Here are 14 crystals of space group P2/c with their formation energy, band gap and volume per atom. Every value comes from a PBEsol calculation in VASP. Calculations like these do not tell us whether all of these crystals can actually be made. Some of them exist only on paper.

```
crystal,formation energy (eV/atom),band gap (eV),volume per atom (Å³)
TiTaSi4,-0.62,0.0,14.0
Ti2TaGe3,-0.31,0.0,16.2
NbGeO4,-2.20,0.0,10.4
Sn4TeSeS2,-0.40,0.0,26.0
AuPdSn8,-0.22,0.0,24.2
Co2CuPtO4,-0.92,0.0,9.9
HfTiSi4,-0.62,0.0,14.8
Ti2Si3Ge,-0.62,0.0,14.2
AgAuSn8,-0.07,0.0,24.9
NaAuTe4,-0.22,0.2,30.8
CsKPtC2,-0.03,1.1,25.8
YNbO4,-3.30,3.4,12.0
TaBi2PO8,-2.08,3.8,14.3
ZrHfO4,-3.58,4.1,14.0
```

- As the formation energy goes up, the volume per atom mostly goes up with it.
- Compare Co2CuPtO4 and ZrHfO4. The formation energy of Co2CuPtO4 is higher (-0.92 eV/atom against -3.58 eV/atom), but its volume per atom is smaller (9.9 Å³ against 14.0 Å³).
- The volume per atom spans from Co2CuPtO4, at 9.9 Å³, to NaAuTe4, at 30.8 Å³.
- The mean volume per atom is 26.6 Å³ for the 3 crystals that contain gold and 15.6 Å³ for all the others.